We used VASP with PBEsol to calculate the maximum shift of a host atom and maximum gap near the Fermi level of 17 hydrogen interstitials. The table shows the values.

```
crystal,crystal structure,defect,max. shift of a host atom (Å),max. gap near the Fermi level (eV)
Mg2SiGeN4,Pc,"H interstitial, cell of 33 atoms",0.07,2.11
ZrHfTi2O8,Pm,"H interstitial, cell of 25 atoms",0.15,2.96
LiTaO3,R3c,"H interstitial, cell of 41 atoms",1.08,3.43
ZnCdW2O8,P2,"H interstitial, cell of 25 atoms",0.20,2.74
MgGaInO4,R3m,"H interstitial, cell of 29 atoms",0.46,1.85
AlN,zinc blende,"H interstitial, cell of 33 atoms",0.14,3.05
LiBO2,I-42d,"H interstitial, cell of 33 atoms",0.19,2.52
Al2O3,R-3c,"H interstitial, cell of 41 atoms",0.06,2.63
GeSnTeSe,R3m,"H interstitial, cell of 29 atoms",0.29,0.35
MgCdHgS3,P3m1,"H interstitial, cell of 25 atoms",0.67,0.70
Hf3TiO8,I-42m,"H interstitial, cell of 25 atoms",0.38,3.36
AlInP2,R3m,"H interstitial, cell of 29 atoms",0.75,1.13
NaYbS2,R-3m,"H interstitial, cell of 29 atoms",0.12,1.07
TiCd2SnO6,R3,"H interstitial, cell of 41 atoms",0.34,2.07
BaO2,I4/mmm,"H interstitial, cell of 25 atoms",0.42,2.10
NaS,P-62m,"H interstitial, cell of 37 atoms",0.63,0.94
Si3N4,P6_3/m,"H interstitial, cell of 29 atoms",0.24,3.94
```

- The maximum gap near the Fermi level ranges from 0.35 eV for the H interstitial in GeSnTeSe to 3.94 eV for the H interstitial in Si3N4.
- The maximum gap near the Fermi level shows no clear trend with the maximum shift of a host atom.
- The 3 crystals that contain sulfur have a mean maximum gap near the Fermi level of 0.90 eV. The others have a mean of 2.45 eV.